## Calculated density of states near the Fermi level and maximum atomic spin moment for crystals of two elements

This memo covers 11 crystals of two elements. For each one the table gives density of states near the Fermi level and maximum atomic spin moment, as calculated with r2SCAN+rVV10 in VASP 6.6.1. Structural relaxation was done separately and earlier, with PBEsol.

\begin{tabular}{lrrr}
\hline
crystal & structure & DOS within 0.2 eV of the Fermi level (states/eV per atom) & max. spin moment of an atom (μB) \\
\hline
Ni2Au & Immm & 1.196 & 0.67 \\
Co5Ir3 & Cmm2 & 1.081 & 2.02 \\
Co4N & Pm-3m & 0.959 & 2.08 \\
Mn3Sn & P6\_3/mmc & 0.952 & 2.80 \\
Fe3Ni & Cu3Au type & 0.925 & 2.67 \\
Fe2Ni3 & R-3m & 0.922 & 2.75 \\
CaNi5 & P6/mmm & 0.885 & 0.57 \\
Co3Rh & P-6m2 & 0.776 & 1.89 \\
MnFe4 & Fmmm & 0.636 & 2.52 \\
Co3Cu5 & Im-3m & 0.621 & 1.89 \\
MnS & NiAs type & 0.059 & 3.89 \\
\hline
\end{tabular}

For maximum atomic spin moment, the range runs from 0.57 μB for CaNi5 up to 3.89 μB for MnS. There is no obvious pattern connecting maximum atomic spin moment with density of states near the Fermi level in the table. Averaged over the 3 crystals that contain manganese, the maximum atomic spin moment is 3.07 μB. The others average 1.82 μB.